### Calculated band gap on the k-point mesh and maximum atomic spin moment for crystals of space group Pnma that contain fluorine

I ran r2SCAN calculations in VASP for 11 crystals of space group Pnma that contain fluorine, and the table collects their band gap on the k-point mesh and maximum atomic spin moment. Before these calculations, the structures had been relaxed with PBE+U. A gap below 0.1 eV counts as zero.

```
crystal   gap on the k-point mesh (eV)  max. spin moment of an atom (μB)
Cs2VO3F                           3.89                              0.00
Na2VO3F                           3.69                              0.00
CsVO2F2                           3.63                              0.00
NaNiF3                            3.27                              1.74
CsRbCoF4                          2.51                              2.69
Ni2BO3F                           2.03                              1.71
CrCuF5                            1.23                              2.91
Mg2CoO3F                          1.21                              2.92
VSO4F                             0.56                              1.87
CrAsO4F                           0.21                              2.10
Mn2AlO3F                          0.12                              4.58
```

As a rule, the larger the maximum atomic spin moment, the smaller the band gap on the k-point mesh, although the trend is not strict. One exception is CsRbCoF4: its maximum atomic spin moment is larger than that of VSO4F (2.69 μB against 1.87 μB), yet its band gap on the k-point mesh is larger (2.51 eV against 0.56 eV). The 4 crystals that contain vanadium have a mean maximum atomic spin moment of 0.47 μB. The others average 2.66 μB.